## A table of maximum atomic spin moment and volume per atom for crystals of space group P4/mmm

Calculations with PBE+U, carried out in VASP, give the maximum atomic spin moment and volume per atom of the 18 crystals of space group P4/mmm listed below. Derived from the formula alone, the mean atomic mass is not a calculated result.

\begin{tabular}{lrrr}
\hline
crystal & mean atomic mass (u) & max. spin moment of an atom (μB) & volume per atom (Å³) \\
\hline
Ca2YMn3O8 & 33 & 4.07 & 12.4 \\
Sr2YCr3O8 & 39 & 2.84 & 12.8 \\
K2MgCoF6 & 28 & 2.76 & 13.6 \\
Sr4MnRhO8 & 45 & 3.28 & 13.7 \\
K2ZnCoF6 & 32 & 2.76 & 14.0 \\
CsLaV2O7 & 44 & 0.00 & 14.3 \\
La4CrCuO8 & 57 & 3.56 & 14.8 \\
RbGdNb2O7 & 49 & 6.84 & 15.7 \\
K4MnCuF8 & 30 & 4.65 & 16.7 \\
K2MnCdF6 & 36 & 4.66 & 16.7 \\
Gd4PdPt15 & 183 & 6.88 & 17.4 \\
CsKMnF4 & 43 & 4.66 & 19.2 \\
Rb2BaV4O12 & 37 & 0.00 & 20.3 \\
EuPd2As2 & 103 & 6.72 & 20.4 \\
Gd2In8Ni & 117 & 6.94 & 23.9 \\
Gd2In8Pt & 130 & 6.94 & 24.7 \\
Eu2In8Ni & 116 & 6.72 & 25.2 \\
Eu2In8Ir & 129 & 6.73 & 25.7 \\
\hline
\end{tabular}

Gd4PdPt15 and Gd2In8Ni have nearly the same maximum atomic spin moment, 6.88 μB and 6.94 μB, but clearly different mean atomic mass, 183 u and 117 u. Where the maximum atomic spin moment is larger, the mean atomic mass is mostly higher too. For K4MnCuF8 and CsLaV2O7 the tendency does not hold. With 4.65 μB, the maximum atomic spin moment of K4MnCuF8 is larger than the 0.00 μB of CsLaV2O7, yet its mean atomic mass, 30 u, is lower than 44 u. The 4 crystals that contain gadolinium have a mean maximum atomic spin moment of 6.90 μB, the others one of 3.81 μB.